Below are 10 crystals of space group Pm-3m. For each, the table gives elastic constant C44, shear modulus, maximum zone-centre phonon frequency without LO shift and transverse speed of sound, calculated with SevenNet-l3i5 in SevenNet.

| crystal | C44 (GPa) | shear modulus (GPa) | max. phonon at Γ, no LO shift (cm⁻¹) | transverse speed of sound (km/s) |
|---|---|---|---|---|
| Ti3InN4 | 100.8 | 117 | 599.9 | 4.33 |
| Ti3NbN4 | 96.2 | 122 | 541.0 | 4.49 |
| AlFe3C | 58.6 | 83 | 798.8 | 3.58 |
| Nb4CN3 | 49.1 | 88 | 498.9 | 3.32 |
| Ta4CN3 | 40.3 | 79 | 540.6 | 2.31 |
| MgZn3Se4 | 35.0 | 32 | 212.5 | 2.38 |
| V4CN3 | 29.4 | 67 | 525.8 | 3.33 |
| YB6 | 17.9 | 48 | 1359.8 | 3.61 |
| La3InO | 16.8 | 18 | 260.9 | 1.61 |
| La3SnO | 15.3 | 17 | 248.7 | 1.54 |

As a rule, a higher shear modulus goes with a higher elastic constant C44. Some crystals may not follow it. One exception is Ti3NbN4 compared with Ti3InN4. The shear modulus of Ti3NbN4 is higher (122 GPa against 117 GPa). Its elastic constant C44, 96.2 GPa, is still lower than the 100.8 GPa of Ti3InN4. Group the crystals by whether they contain nitrogen. There are 5 that do, with a mean elastic constant C44 of 63.2 GPa. The others have a mean of 28.7 GPa.